### Calculated minimum direct gap and formation energy of crystals that contain magnesium

The table lists the minimum direct gap and formation energy of 11 crystals that contain magnesium. All values were calculated with r2SCAN in VASP.

| crystal | structure | minimum direct gap (eV) | formation energy (eV/atom) |
|---|---|---|---|
| MgHfAl2O6 | P4/mmm | 3.650 | -2.9762 |
| MgZnSe2 | R3m | 2.236 | -1.1407 |
| Mg5HgSe2S4 | P3m1 | 1.653 | -1.3522 |
| Mg2GePbO4 | Cm | 2.019 | -1.8219 |
| LaMgAlO4 | Aem2 | 3.226 | -3.2003 |
| MgHfN2 | I-42d | 3.052 | -1.5664 |
| Mg4ZrSnO8 | P2/m | 4.280 | -2.8804 |
| Mg4ZrHfO8 | C2/m | 4.580 | -3.3180 |
| MgVPO6 | Cm | 2.514 | -2.5454 |
| Mg2Ge2Sb3P | C2 | 0.896 | -0.1818 |
| Mg3TeSe2 | P3m1 | 2.256 | -1.3080 |

The minimum direct gap ranges from 0.896 eV for Mg2Ge2Sb3P to 4.580 eV for Mg4ZrHfO8. In most pairs of crystals, the one with the larger minimum direct gap has the lower formation energy. Check MgZnSe2 and Mg5HgSe2S4 for yourself. MgZnSe2 has the larger minimum direct gap (2.236 eV, against 1.653 eV for Mg5HgSe2S4), yet its formation energy (-1.1407 eV/atom) is higher than that of Mg5HgSe2S4 (-1.3522 eV/atom).